# Point defects in crystals that contain gallium, computed gap between filled and empty levels, outward shift of the neighbours and maximum shift of a host atom

This table covers 14 point defects in crystals that contain gallium. The columns give gap between filled and empty levels, outward shift of the neighbours and maximum shift of a host atom, calculated with r2SCAN in the unnamed plane-wave code.

```
crystal      crystal structure                                                defect  gap between filled and empty levels (eV)  mean outward shift of neighbours (Å)  max. shift of a host atom (Å)
GaInAsP                   Pmm2            P vacancy (next to 4 Ga), cell of 23 atoms                                       0.0                                  -0.1                          0.948
Al3GaO6                     Cm            Al vacancy (site 1 of 3), cell of 29 atoms                                       0.4                                   0.2                          0.384
Ga3InSb3As                Amm2  Ga vacancy (next to 2 As and 2 Sb), cell of 31 atoms                                       0.0                                  -0.1                          0.265
Ga6Sb2AsP3                  C2      P-on-Ga antisite (site 2 of 3), cell of 48 atoms                                       0.5                                   0.0                          0.264
GaInCu2O4                 C2/m                          In vacancy, cell of 31 atoms                                       0.0                                   0.2                          0.229
Ga2CdSe4                   I-4     Cd-on-Ga antisite (site 2 of 2), cell of 35 atoms                                       0.0                                   0.2                          0.207
GaInSbP                 P222_1                   In-on-Sb antisite, cell of 32 atoms                                       0.0                                   0.0                          0.190
Ga4PN3                   P-43m                           P vacancy, cell of 63 atoms                                       0.0                                  -0.2                          0.186
Sc2GaInN4                 P3m1                   Ga-on-In antisite, cell of 32 atoms                                       1.8                                  -0.2                          0.161
GaP                zinc blende                           P vacancy, cell of 31 atoms                                       0.0                                  -0.2                          0.152
AlGa3In2As6                 Cm     Ga-on-In antisite (site 1 of 2), cell of 36 atoms                                       0.7                                  -0.1                          0.148
Ga5In2P7                  Imm2      Ga-on-P antisite (site 1 of 4), cell of 28 atoms                                       0.0                                   0.1                          0.127
Ga4InCu3O8                Pmm2     In-on-Ga antisite (site 1 of 2), cell of 32 atoms                                       0.0                                   0.1                          0.126
Al3Ga5N8                  P3m1     Al-on-Ga antisite (site 5 of 5), cell of 48 atoms                                       3.0                                  -0.1                          0.057
```

No clear link between the gap between filled and empty levels and the maximum shift of a host atom appears here. The maximum shift of a host atom is largest for the P vacancy in GaInAsP (0.948 Å) and smallest for the Al-on-Ga antisite in Al3Ga5N8 (0.057 Å).